We calculated the effective electron mass and effective hole mass of 6 crystals of space group Pm with vdW-DF-C09, using SIESTA 5.4.2, and collected the results in the table. The structures used here come from an earlier relaxation with r2SCAN, a different method. Unlike the other columns, the mean atomic mass comes from the chemical formula, not from the calculations.

```
crystal        mean atomic mass (u)  electron mass (mₑ)  hole mass (mₑ)
MgHg3S4                       94.29                 0.1             0.2
Al7InSb3As2P3                 56.98                 0.3             0.2
Al8Sb3As2P3                   51.49                 0.3             0.2
MgCd3S4                       61.22                 0.2             0.4
MgZn3S4                       43.59                 0.2             0.5
AlGaB4N6                      18.67                 0.4             0.8
```

Among these crystals, MgHg3S4 has the smallest effective electron mass (0.1 mₑ) and AlGaB4N6 the largest (0.4 mₑ). In most cases a crystal with a higher mean atomic mass than another has a smaller effective electron mass. MgZn3S4 and Al7InSb3As2P3 break the rule: Al7InSb3As2P3 has a higher mean atomic mass (56.98 u against 43.59 u) and still a larger effective electron mass (0.3 mₑ against 0.2 mₑ). Take the 3 crystals that contain sulfur. Their mean effective electron mass is 0.2 mₑ, against 0.3 mₑ for the others.